The table lists the shear modulus and formation energy of 9 crystals that contain aluminium. All values were calculated with SevenNet-l3i5 in SevenNet 0.13.0.

```
crystal,structure,shear modulus (GPa),formation energy (eV/atom)
Zn6AlGa3O12,Pm,45.52,-1.70
ScZnAlO4,Imma,78.60,-2.72
AlGa2In2As3P2,Cm,32.11,-0.35
AlInCu2O4,P312,52.62,-1.57
ScAl2GaO6,R32,96.69,-2.79
Al8Co3Ni5,Pmmm,52.68,-0.67
AlW3MoS8,R3m,28.27,-0.75
AlGa2InSb4,Cm,16.37,-0.14
AlGaAg2S4,I-4,17.85,-0.64
```

A higher shear modulus tended to go with a lower formation energy in this table. Not every pair followed it. Al8Co3Ni5 had a higher shear modulus than Zn6AlGa3O12 (52.68 GPa against 45.52 GPa), but a formation energy of −0.67 eV/atom, which was higher than the −1.70 eV/atom of Zn6AlGa3O12. Of the crystals in the table, 4 contain oxygen. Their mean formation energy was −2.20 eV/atom, against −0.51 eV/atom for the others.